For this table we calculated the electron affinity, ionisation energy and minimum direct gap of 11 films with (0001) faces, using LDA as implemented in Quantum ESPRESSO 7.5. Before these calculations, the crystal structures had been relaxed with PBE.

```
crystal           crystal structure                     film  electron affinity (eV)  ionisation energy (eV)  minimum direct gap (eV)
Al5In2N7(0001)                    –  15 Å, In at the surface                    2.58                   2.965                    0.523
Ge3N4(0001)                       –    8 Å, N at the surface                    5.58                   6.248                    0.667
Ge15Sb2N18(0001)                  –   8 Å, Sb at the surface                    4.65                   5.364                    0.723
Ge15As2N18(0001)                  –   8 Å, As at the surface                    4.92                   5.766                    0.917
Ge15P2N18(0001)                   –    8 Å, P at the surface                    5.08                   5.988                    0.919
SiGe(0001)                     R-3m          6.5 Å, H-capped                    3.73                   4.941                    1.215
In2O3(0001)                    R-3c                    9.8 Å                    5.57                   6.805                    1.230
Ga2O3(0001)                    R-3c                    4.5 Å                    4.37                   6.569                    2.223
AlN(0001)                         –  15 Å, Al at the surface                    2.30                   5.550                    3.297
GeO2(0001)                   P3_121                   11.6 Å                    5.48                   8.624                    3.394
Al2O3(0001)                    R-3c                    8.7 Å                    2.26                   6.915                    4.681
```

Crystals with a higher ionisation energy tend to have a larger minimum direct gap as well, though not in every case. An example that goes the other way: the ionisation energy of Ge3N4(0001) (6.248 eV) is higher than that of SiGe(0001) (4.941 eV), and still Ge3N4(0001) has a smaller minimum direct gap, 0.667 eV compared with 1.215 eV. With an ionisation energy of 6.805 eV for In2O3(0001) and 6.915 eV for Al2O3(0001), the two are almost equal in ionisation energy. Their minimum direct gap values, 1.230 eV and 4.681 eV, are not. If you sort by minimum direct gap, Al2O3(0001) comes out on top with 4.681 eV, while Al5In2N7(0001) sits at the bottom with 0.523 eV. If you split the table, the 4 crystals that contain oxygen come to a mean minimum direct gap of 2.882 eV, compared with 1.180 eV for the rest.